This table gives the formation energy, longitudinal speed of sound, volume per atom and Young's modulus of 10 crystals that contain carbon. The values are results of calculations with PBE in the unnamed code.

```
crystal	structure	formation energy (eV/atom)	longitudinal speed of sound (km/s)	volume per atom (Å³)	Young's modulus (GPa)
SiGe3Sn3C	R3m	0.348	4.4	23.915	78.0
GeSn4C3	P-43m	0.790	5.1	19.414	135.6
Ta4SiC3	Pm-3m	-0.134	6.0	12.656	391.6
Ta2NbC3	P-3m1	-0.649	7.0	11.233	515.7
Si6Ge2SnC3	Cm	0.368	7.2	16.864	174.9
TiNbAlC	P6_3mc	-0.691	7.7	14.276	278.0
NbC	NiAs type	-0.514	7.8	11.254	350.9
Sc4C3N	Pm-3m	-0.608	8.6	12.482	227.4
Si7SnC8	Pm	-0.076	10.4	11.163	383.0
SiC	zinc blende	-0.271	12.1	10.502	432.4
```

The longitudinal speed of sound spans a range from 4.4 km/s for SiGe3Sn3C to 12.1 km/s for SiC. An inverse trend is visible. Crystals with a larger volume per atom mostly show a lower longitudinal speed of sound. Compare Si6Ge2SnC3 and Ta4SiC3. The volume per atom of Si6Ge2SnC3 is larger, at 16.864 Å³ against 12.656 Å³. Yet its longitudinal speed of sound is higher: 7.2 km/s against 6.0 km/s. Another exception appears when TiNbAlC is compared with Ta2NbC3. TiNbAlC has a larger volume per atom (14.276 Å³ against 11.233 Å³). Its longitudinal speed of sound is still higher (7.7 km/s against 7.0 km/s). Take Ta2NbC3, with a volume per atom of 11.233 Å³, and Si7SnC8, with 11.163 Å³. The two are close. The longitudinal speed of sound, at 7.0 km/s and 10.4 km/s, is not. We may divide the table into two groups. The 3 crystals that contain germanium have a mean longitudinal speed of sound of 5.6 km/s. The others have one of 8.5 km/s.